# Table of computed density and lattice parameter a for crystals of space group P-43m that contain nitrogen

For 9 crystals of space group P-43m that contain nitrogen, the density and lattice parameter a given here were obtained from calculations with LDA, performed in CP2K 2026.2. Of the quantities listed, the mean atomic mass alone is taken from the formula and not from the calculations.

```
crystal  density (g/cm³)  mean atomic mass (u)   a (Å)
Sc3AlN4             3.51                  27.2  4.6901
In4As3N             6.04                  87.3  5.7688
B4PN3               3.39                  14.5  3.8475
Ga4PN3              5.56                  44.0  4.7187
Ni4N                8.30                  49.8  3.6789
AlIn3N4             6.42                  53.4  4.8000
Al4PN3              3.06                  22.6  4.6142
AlB3N4              3.53                  14.4  3.7871
GaIn3N4             6.89                  58.8  4.8401
```

The table shows a tendency for the mean atomic mass to increase along with the lattice parameter a, such that crystals with a larger lattice parameter a mostly have a higher mean atomic mass. Al4PN3 and Ni4N do not follow the tendency. The lattice parameter a is 4.6142 Å for Al4PN3 and 3.6789 Å for Ni4N, so larger for Al4PN3, while the mean atomic mass of Al4PN3 (22.6 u) is lower than that of Ni4N (49.8 u).

The largest lattice parameter a in the table belongs to In4As3N, with 5.7688 Å. The smallest lattice parameter a is that of Ni4N, with 3.6789 Å. For the crystals B4PN3 3.8475 Å, Al4PN3 4.6142 Å, Ga4PN3 4.7187 Å, related by substitution of one element down a group of the periodic table, each step brings an increase in the lattice parameter a.